Calculations with PBE in GPAW were performed for 13 point defects in crystals that contain tungsten, and the resulting substitution energy and density of states near the Fermi level are collected in the table below.

```
crystal   crystal structure                                                               defect  substitution energy (eV)  DOS within 0.4 eV of the Fermi level (states/eV per atom)
WC                  WC type   Se-doped, −3% biaxial strain in the (0001) plane, cell of 36 atoms                      4.84                                                       0.12
W3Si5Ge                Fmm2                                           Bi-doped, cell of 27 atoms                      4.13                                                       0.20
CoWP                   Pnma                                           Zn-doped, cell of 24 atoms                      2.66                                                       0.68
HfW2            cubic Laves                                            V-doped, cell of 24 atoms                      1.66                                                       0.48
Ti3WC4                 R-3m                                           Mo-doped, cell of 32 atoms                      1.41                                                       0.33
WSiC2                  P3m1                                           Al-doped, cell of 32 atoms                      0.47                                                       0.36
NbWSi4                 C2/m                                           Re-doped, cell of 36 atoms                      0.26                                                       0.25
TaW3Si8              I4/mmm                                           Al-doped, cell of 24 atoms                      0.26                                                       0.26
TiWSi2                P-6m2                                           Hf-doped, cell of 36 atoms                     -0.49                                                       0.53
WSi2                 I4/mmm  Mo-doped, −2.4% biaxial strain in the (001) plane, cell of 27 atoms                     -0.51                                                       0.15
WMoSi3Ge               P4mm                                           Al-doped, cell of 24 atoms                     -0.55                                                       0.19
WSiGe                  Pmmn                                           Al-doped, cell of 24 atoms                     -0.64                                                       0.23
WMoN2                  P3m1                                           Nb-doped, cell of 32 atoms                     -1.75                                                       0.42
```

No clear relation between the density of states near the Fermi level and the substitution energy is seen in this table. The 3 crystals that contain germanium have a mean density of states near the Fermi level of 0.21 states/eV per atom, the others one of 0.36 states/eV per atom. Zn-doped CoWP is found to have the highest density of states near the Fermi level in the table (0.68 states/eV per atom), while Se-doped WC has the lowest (0.12 states/eV per atom). Only neutral defects were considered, and the pure elements were taken as the source and sink of the exchanged atoms.